# Linear thermal expansion coefficient at 300 K, shear modulus and entropy at 298 K for a set of crystals that contain hafnium

We ran PET-OMAD-S calculations in UPET for 13 crystals that contain hafnium and report their linear thermal expansion coefficient at 300 K, shear modulus and entropy at 298 K in the following table.

```
crystal,structure,linear thermal expansion at 300 K (×10⁻⁶/K),shear modulus (GPa),entropy at 298 K (J/(K·mol of atoms))
Hf4Ni4GeSn3,P-43m,9,71.51,33.32
HfS2,Fd-3m,7,29.35,30.76
Ba2HfO4,I4/mmm,9,59.83,29.48
HfFeSi,Pnma,8,87.87,27.24
Hf4Si3GeS4,I-42m,8,84.55,26.86
Ba2HfTiO6,Fm-3m,9,103.49,23.98
HfSiO,P4/nmm,12,107.68,23.89
Hf2NbC2N,I4mm,7,164.34,20.42
ZrHf3C4,Pm-3m,6,152.89,19.92
HfSn3O8,Immm,4,68.33,19.25
HfTi2C3,I4/mmm,6,163.24,16.25
ScHfB4,Pmmm,5,200.25,13.18
HfTiB4,Pmmm,5,222.14,12.31
```

- As a rule, the shear modulus tends to be lower where the entropy at 298 K is higher.
- Against the tendency, the shear modulus of Ba2HfTiO6 is higher than that of HfSn3O8 (103.49 GPa against 68.33 GPa), even though Ba2HfTiO6 has the higher entropy at 298 K (23.98 J/(K·mol of atoms) against 19.25 J/(K·mol of atoms)).
- HfTiB4 has the highest shear modulus in the table, 222.14 GPa, and HfS2 the lowest, 29.35 GPa.
- The mean shear modulus is 162.96 GPa among the 3 crystals that contain titanium and 102.66 GPa among all others.